**Exercise: elastic constant C33, elastic constant C13 and elastic constant C44 for a set of crystals that contain oxygen**

We begin with a table of 9 crystals that contain oxygen, giving the elastic constant C33, elastic constant C13 and elastic constant C44 of each as calculated with r2SCAN in the program VASP 6.6.1.

```
crystal  structure  C33 (GPa)  C13 (GPa)  C44 (GPa)
YAgO2         R-3m        266         79       9.39
AlAgO2        R-3m        510         67      16.98
Cd2GeO4      I-42d        109         69      35.09
SrPd2O6      P-31m        100         67      37.10
CdAs2O6      P-31m        177         79      46.40
PbAs2O6      P-31m        159         69      47.02
CoPdO2        R-3m        604        143      61.60
LaYO3         P3m1        154         89      72.04
MgSb2O6    P-42_1m        317        111      85.13
```

The elastic constant C44 and the elastic constant C13 broadly rise together: the crystals with a higher elastic constant C44 are, for the most part, those with a higher elastic constant C13. Compare SrPd2O6 with YAgO2: SrPd2O6 has the higher elastic constant C44, 37.10 GPa as against 9.39 GPa, and yet its elastic constant C13 (67 GPa) is lower than that of YAgO2 (79 GPa).